Calculations with rev-vdW-DF2, performed in VASP, provide the density and volume per atom of the 13 crystals that contain germanium gathered in the following table. Note that the mean atomic mass is determined by the composition, not by the calculations.

| crystal | density (g/cm³) | volume per atom (Å³) | mean atomic mass (u) |
|---|---|---|---|
| Mg2CuGeO4 (Cm) | 5.0 | 10.402 | 31 |
| MgGeN2 (P3m1) | 4.3 | 12.145 | 31 |
| Ge4S3O (Pm) | 4.2 | 19.784 | 50 |
| GeSn3S8 (P2/m) | 4.3 | 22.193 | 57 |
| VGeSnC (R3m) | 5.9 | 17.903 | 64 |
| GeSe (zinc blende) | 4.0 | 31.347 | 76 |
| BaGeI2F2 (R-3m) | 4.9 | 28.097 | 84 |
| In2GeTe2S2 (R3m) | 5.7 | 25.676 | 89 |
| MgTiGe2Te5 (P3m1) | 5.7 | 27.593 | 95 |
| Sc2GeTe4 (R3m) | 5.5 | 28.883 | 96 |
| CdGeTe2 (I4/mcm) | 6.5 | 28.053 | 110 |
| ScGe2BiSb2Te8 (R3m) | 6.3 | 31.272 | 119 |
| GeBi2Te3S (R3m) | 7.1 | 30.313 | 129 |

Crystals with a higher mean atomic mass tend to have a larger volume per atom as well. Not every pair follows this pattern. Although CdGeTe2 has a higher mean atomic mass than GeSe, 110 u versus 76 u, its volume per atom of 28.053 Å³ is smaller than that of GeSe, which is 31.347 Å³.

The 3 crystals that contain magnesium have a mean volume per atom of 16.713 Å³, compared with 26.352 Å³ for the rest. In terms of volume per atom, the table spans from Mg2CuGeO4, at 10.402 Å³, up to GeSe, at 31.347 Å³.